### Table of surface energy and mean nearest-neighbour distance for films with (100) faces

Each of the 11 films with (100) faces in the table has its surface energy and mean nearest-neighbour distance listed, as calculated with PET-OMat-S+D3(BJ) in UPET.

| crystal | crystal structure | film | surface energy (J/m²) | mean nearest-neighbour distance (Å) |
|---|---|---|---|---|
| NbP(100) | I4_1md | 8.4 Å | 3.34 | 2.47 |
| Al5Sb2P3(100) | I-4m2 | 6.1 Å | 0.92 | 2.42 |
| Ti3Pt3SiGe2(100) | I-4m2 | 4.2 Å | 2.21 | 2.49 |
| PtF4(100) | Fdd2 | 7.0 Å | 0.91 | 1.90 |
| B3PN2(100) | Imm2 | 5.5 Å | 1.63 | 1.57 |
| Ga3Fe(100) | P4_2/mnm | 15.4 Å | 1.96 | 2.38 |
| Hg5Te3Se2(100) | C2 | 15.4 Å | 0.37 | 2.66 |
| NbAs2(100) | C2/m | 12.3 Å | 1.74 | 2.61 |
| Na3VO4(100) | I-42m | 12.5 Å | 0.99 | 1.93 |
| TiBrCl(100) | P4/nmm | 6.9 Å | 0.41 | 2.61 |
| TaAs(100) | I4_1md | 5.1 Å | 2.90 | 2.59 |

- Sorting the crystals by surface energy leaves the mean nearest-neighbour distances without a clear trend.
- The highest surface energy in the table belongs to NbP(100), at 3.34 J/m². At the other end is Hg5Te3Se2(100), with 0.37 J/m².
- For Al5Sb2P3(100) and PtF4(100) the surface energy is almost the same, 0.92 J/m² and 0.91 J/m², but the mean nearest-neighbour distances differ clearly, at 2.42 Å and 1.90 Å.